The data set covers 9 crystals with the Heusler structure. For each of them the table gives the minimum optical phonon frequency, density of states near the Fermi level, Fermi velocity and volume per atom, calculated with r2SCAN in the unnamed code.

| crystal | min. optical phonon at Γ (cm⁻¹) | DOS within 0.2 eV of the Fermi level (states/eV per atom) | mean Fermi velocity (×10⁵ m/s) | volume per atom (Å³) |
|---|---|---|---|---|
| Mg2AgAu | 78 | 0.26 | 13.311 | 17.64 |
| LiCo2Sn | 208 | 0.47 | 4.722 | 12.68 |
| Zn2CuAu | 103 | 0.23 | 14.287 | 14.13 |
| ZnIn2Ag | 61 | 0.39 | 14.454 | 20.95 |
| AlNi2Mo | 143 | 0.75 | 3.472 | 12.58 |
| TiNi2B | 112 | 0.68 | 2.712 | 10.36 |
| ScZn2Au | 112 | 0.29 | 6.922 | 16.06 |
| Al2CoAu | 111 | 0.60 | 5.097 | 13.61 |
| MnAlRu2 | 231 | 0.37 | 3.457 | 13.14 |

On the whole, a higher Fermi velocity goes with a lower minimum optical phonon frequency in this table. LiCo2Sn has a higher Fermi velocity than TiNi2B (4.722 ×10⁵ m/s against 2.712 ×10⁵ m/s), yet its minimum optical phonon frequency is higher (208 cm⁻¹ against 112 cm⁻¹).